# Calculated net spin moments per atom for crystals of two elements

The table lists the net spin moments per atom of 11 crystals of two elements, calculated with WC in Quantum ESPRESSO 7.5. The structures used here come from an earlier relaxation with PBE. The mean atomic mass is obtained from the formula alone and is not an outcome of the calculations.

| crystal | net moment per atom (μB) | mean atomic mass (u) |
|---|---|---|
| V2O3 (Ia-3) | 0.800 | 29.98 |
| Co4N (Pm-3m) | 1.253 | 49.95 |
| Ni4N (Pm-3m) | 0.294 | 49.76 |
| Co3Pd (P-6m2) | 1.380 | 70.80 |
| MnN (I-4m2) | 0.000 | 34.47 |
| MnB2 (P6/mmm) | 0.606 | 25.52 |
| CoPt (P4/mmm) | 1.172 | 127.01 |
| CoCu (WC type) | 0.832 | 61.24 |
| FePt (P4/mmm) | 1.661 | 125.46 |
| Ni3Pt (Cu3Au type) | 0.643 | 92.79 |
| MnS (NiAs type) | 0.000 | 43.50 |

In most of the table, where the mean atomic mass is higher, the net spin moment per atom is larger as well. Compare Ni4N (mean atomic mass 49.76 u, net spin moment per atom 0.294 μB) with V2O3 (mean atomic mass 29.98 u, net spin moment per atom 0.800 μB). The mean atomic mass is higher for Ni4N, but the net spin moment per atom is smaller, contrary to the tendency. Of the crystals in the table, 3 contain manganese. Their mean net spin moment per atom is 0.202 μB, against 1.004 μB for the remaining crystals. Co4N and Ni4N have nearly the same mean atomic mass (49.95 u and 49.76 u) but clearly different net spin moments per atom (1.253 μB and 0.294 μB).